In this example we computed the change in volume per atom, substitution energy and maximum gap near the Fermi level of 7 point defects in crystals that contain molybdenum. Every calculation used LDA and was run in CP2K.

| crystal | crystal structure | defect | change in volume (%) | substitution energy (eV) | max. gap near the Fermi level (eV) |
|---|---|---|---|---|---|
| MoSe2 | P6_3/mmc | Mg-doped, cell of 24 atoms | 1.32 | 3.321 | 0.34 |
| Mo4Te5S3 | Pm | Br-doped, cell of 24 atoms | 0.65 | 1.343 | 0.30 |
| MoSeS | Pm | Sb-doped, cell of 24 atoms | 0.59 | 1.965 | 0.36 |
| Mo2TeSe3 | P3m1 | Sb-doped, −1.5% biaxial strain in the (0001) plane, cell of 54 atoms | -0.45 | 1.854 | 0.47 |
| MoTeSe | P6_3mc | Cl-doped, +1% biaxial strain in the (0001) plane, cell of 24 atoms | -0.46 | 0.399 | 0.40 |
| MoTeS | Cm | V-doped, cell of 27 atoms | -1.47 | -0.146 | 0.54 |
| Mo2Te3Se | P3m1 | As-doped, cell of 24 atoms | -2.51 | 0.516 | 0.32 |

The substitution energy was highest for Mg-doped MoSe2 at 3.321 eV and lowest for V-doped MoTeS at -0.146 eV. Next we compared the substitution energy with the change in volume per atom. Crystals with a higher substitution energy mostly had a larger change in volume per atom as well, though not in every case. The trend did not hold for every pair. Sb-doped MoSeS had the higher substitution energy (1.965 eV against 1.343 eV), yet its change in volume per atom (0.59 %) was smaller than that of Br-doped Mo4Te5S3 (0.65 %). We kept every defect neutral, and we calculated the defect energies for atoms exchanged with the pure elements.